# Calculated surface energy and work function of films that contain copper

Listed below are 16 films that contain copper with their surface energy and work function, calculated in SIESTA at the PBE level.

| crystal | crystal structure | film | surface energy (J/m²) | work function (eV) |
|---|---|---|---|---|
| In8CuAu(010) | C222 | 6.0 Å | 0.43 | 3.87 |
| Sr2CuO3(001) | Immm | 6.3 Å | 0.70 | 1.65 |
| CuAg2Sn(100) | Pmmn | 7.1 Å | 0.79 | 4.31 |
| BaGaCu2(11-20) | R-3m | 4.3 Å | 0.88 | 2.53 |
| CuAu3Sn4(100) | C2/m | 11.0 Å | 0.91 | 4.25 |
| CuSn(10-10) | NiAs type | 14.6 Å | 0.92 | 4.08 |
| NiCu2Sn(001) | Cmcm | 8.6 Å | 1.21 | 4.48 |
| AlCuAg(11-20) | R3m | 4.3 Å | 1.33 | 4.18 |
| Al4NiCu2(11-20) | R3m | 5.5 Å | 1.36 | 4.03 |
| Al2Cu(110) | antifluorite | 12.3 Å | 1.37 | 4.31 |
| LiCu3(100) | I4/mmm | 5.5 Å | 1.38 | 3.77 |
| Cu3Au(111) | Cu3Au type | 10.9 Å | 1.46 | 4.75 |
| Al5NiCu4(010) | Cm | 6.1 Å | 1.56 | 4.46 |
| Cu6Pt(100) | C2/m | 12.9 Å | 1.75 | 4.40 |
| CoCu2(001) | I4/mmm | 16.5 Å | 1.82 | 4.48 |
| CuPt(10-10) | R-3m | 6.3 Å | 2.03 | 5.08 |

The work function ranges from 1.65 eV for Sr2CuO3(001) to 5.08 eV for CuPt(10-10). In most cases, a larger work function goes with a higher surface energy. CuAg2Sn(100) and LiCu3(100) depart from this tendency. The work function of CuAg2Sn(100) is larger (4.31 eV against 3.77 eV), but its surface energy is lower (0.79 J/m² against 1.38 J/m²).